Calculated degree of spin polarisation near the Fermi level, density of states near the Fermi level and maximum atomic spin moment for crystals that contain cobalt

For 9 crystals that contain cobalt, the degree of spin polarisation near the Fermi level, density of states near the Fermi level and maximum atomic spin moment were calculated with TPSS in VASP and are given in the table. All structures had been relaxed with PBEsol before the values were calculated.

```
crystal       structure  degree of spin polarisation (%)  DOS within 0.2 eV of the Fermi level (states/eV per atom)  max. spin moment of an atom (μB)
Co6NiRh              Pm                             63.4                                                        1.1                              1.74
CoNi2Pd3           Amm2                             78.0                                                        1.4                              2.02
MnAl5Co2CuPt         Pm                             10.1                                                        0.5                              1.35
Co2Ni2SiGe         P3m1                             20.0                                                        0.7                              0.36
MnCo3Ni3Pt        P-4m2                             30.9                                                        1.3                              2.88
Co3Ni3PtW         P-4m2                             42.9                                                        0.9                              1.01
MnAl5Co2AuPt         Pm                             31.2                                                        0.4                              1.70
MnCoNiPt           Pmm2                             26.4                                                        0.9                              3.30
CoNi6Pd            Pmm2                             78.6                                                        1.6                              1.85
```

Crystals with a higher density of states near the Fermi level tend to have a higher degree of spin polarisation near the Fermi level as well. This does not hold for Co2Ni2SiGe and MnAl5Co2AuPt. The density of states near the Fermi level of Co2Ni2SiGe is higher, 0.7 states/eV per atom against 0.4 states/eV per atom, while its degree of spin polarisation near the Fermi level is lower, 20.0 % against 31.2 %. Averaged over the 5 crystals that contain platinum, the density of states near the Fermi level is 0.8 states/eV per atom. Over the other crystals it is 1.2 states/eV per atom. A density of states near the Fermi level of 1.6 states/eV per atom is calculated for CoNi6Pd, the highest value in the table. The lowest, 0.4 states/eV per atom, belongs to MnAl5Co2AuPt.

The calculations do not indicate whether each crystal can be made, and some of those listed exist only on paper.